# Young's modulus, band gap and Debye temperature of crystals that contain oxygen

I ran HSE06 calculations in the unnamed code for 8 crystals that contain oxygen, and the table collects the resulting Young's modulus, band gap and Debye temperature.

```
crystal,structure,Young's modulus (GPa),band gap (eV),elastic Debye temperature (K)
ZnSnO3,R3c,225.4,3.2,526.54
SiO2,I-42d,68.8,7.6,505.34
Hf3TiO8,Immm,286.3,4.3,533.46
SbNO,I2_12_12_1,34.7,2.6,221.17
HfSnO4,Cmmm,272.4,4.1,518.46
La3YO,Pm-3m,70.9,0.0,231.35
Y3MgO,Pm-3m,127.0,0.0,396.67
Zr2N2O,I4/mmm,118.9,2.7,410.49
```

In most cases, a crystal whose band gap is larger also has a Debye temperature that is higher. An example that does not fit is SiO2 against ZnSnO3: 7.6 eV against 3.2 eV in band gap, but 505.34 K against 526.54 K in Debye temperature, so the Debye temperature of SiO2 is lower.